Poisson's ratio and effective hole mass of crystals that contain phosphorus

This table gives 16 crystals that contain phosphorus and their Poisson's ratio and effective hole mass. All values come from PBEsol calculations run in the unnamed code.

| crystal | Poisson's ratio | hole mass (mₑ) |
|---|---|---|
| Ba3Na3Bi2P (P-6) | 0.2253 | 0.187 |
| Al2InAsP2 (Cm) | 0.2800 | 0.249 |
| AlGaP2Se8 (C2) | 0.2439 | 0.461 |
| Al2Ga2SbAs2P (P2) | 0.2598 | 0.141 |
| Ga5AsP4 (Cm) | 0.2415 | 0.183 |
| Al3GaSb3P (R3m) | 0.2678 | 0.165 |
| Ga5AsP4 (I-4) | 0.2414 | 0.183 |
| Zn2SiSnP4 (I-4) | 0.2612 | 0.223 |
| Al3In3SbAs4P (Cm) | 0.2855 | 0.172 |
| AlP (zinc blende) | 0.2765 | 0.343 |
| Ga5AsP3N (Imm2) | 0.2551 | 0.150 |
| GaPO4 (C222_1) | 0.0261 | 3.621 |
| Ga6SbAsP4 (Cm) | 0.2428 | 0.146 |
| MgCdSi2P4 (I-4) | 0.3021 | 0.343 |
| B2PN (Cm) | 0.1480 | 0.478 |
| AlGa3InP5 (R3m) | 0.2613 | 0.273 |

No clear link between the effective hole mass and the Poisson's ratio appears in these data. Among these crystals, the Poisson's ratio is highest for MgCdSi2P4 and lowest for GaPO4. The values are 0.3021 and 0.0261.

These calculations do not tell whether each crystal can be made. Some are known only on paper.